Crystals of space group Imm2 that contain nitrogen compared by density and lattice parameter a

The density and lattice parameter a shown here were calculated for 9 crystals of space group Imm2 that contain nitrogen with CP2K at the rev-vdW-DF2 level. The mean atomic mass is not a calculated result. It follows from the chemical formula.

```json
[
  {"crystal": "ZrHf4CN4", "mean atomic mass (u)": 87, "density (g/cm³)": 12.27, "a (Å)": 3.224},
  {"crystal": "ZrHf4C4N", "mean atomic mass (u)": 87, "density (g/cm³)": 11.64, "a (Å)": 3.272},
  {"crystal": "ZrHfNbN3", "mean atomic mass (u)": 67, "density (g/cm³)": 9.83, "a (Å)": 3.178},
  {"crystal": "ZrHfTiN3", "mean atomic mass (u)": 60, "density (g/cm³)": 8.92, "a (Å)": 3.158},
  {"crystal": "GaIn2N3", "mean atomic mass (u)": 57, "density (g/cm³)": 6.48, "a (Å)": 3.441},
  {"crystal": "AlIn4AsN4", "mean atomic mass (u)": 62, "density (g/cm³)": 6.04, "a (Å)": 3.595},
  {"crystal": "B3AsN2", "mean atomic mass (u)": 23, "density (g/cm³)": 4.51, "a (Å)": 2.861},
  {"crystal": "B2SbN", "mean atomic mass (u)": 39, "density (g/cm³)": 4.26, "a (Å)": 2.981},
  {"crystal": "P3N5", "mean atomic mass (u)": 20, "density (g/cm³)": 3.59, "a (Å)": 2.640}
]
```

AlIn4AsN4 has the largest lattice parameter a in the table (3.595 Å), and P3N5 has the smallest lattice parameter a (2.640 Å). Crystals with larger lattice parameters a mostly have higher mean atomic masses as well. GaIn2N3 and ZrHfNbN3 go against this. GaIn2N3 has the larger lattice parameter a (3.441 Å against 3.178 Å), yet its mean atomic mass, 57 u, is lower than that of ZrHfNbN3, 67 u.